Crystals that contain nitrogen and their elastic constant C12 and minimum optical phonon frequency

The following table gives the elastic constant C12 and minimum optical phonon frequency for 11 crystals that contain nitrogen. Every entry is the result of a PET-MAD-S 1.6 calculation performed with UPET.

| crystal | C12 (GPa) | min. optical phonon at Γ (cm⁻¹) |
|---|---|---|
| Na2VNO6 (R32) | 27.23 | −228.0 |
| Ru3WN4 (P-3m1) | 233.63 | −85.4 |
| SrAgN (P4_2/mmc) | 52.85 | 37.1 |
| Zr2Mo2C3N (R-3m) | 192.86 | 74.5 |
| LaScInN3 (I4mm) | 45.87 | 94.9 |
| Co2BrN (P-4m2) | 35.43 | 103.8 |
| YSc2InN4 (R3m) | 93.70 | 105.8 |
| TiMo3CN3 (P3m1) | 157.94 | 113.4 |
| TiMoN2 (R3m) | 144.68 | 117.7 |
| ScAl2InN4 (R3m) | 151.87 | 132.9 |
| TaNb2N3 (R32) | 134.19 | 218.5 |

Between minimum optical phonon frequency and elastic constant C12 the table shows no evident connection. Of the crystals in the table, TaNb2N3 has the highest minimum optical phonon frequency, 218.5 cm⁻¹, and Na2VNO6 the lowest, −228.0 cm⁻¹. Readers of the table should take each negative phonon frequency as an imaginary frequency. A structure with one of these is not stable in the form shown.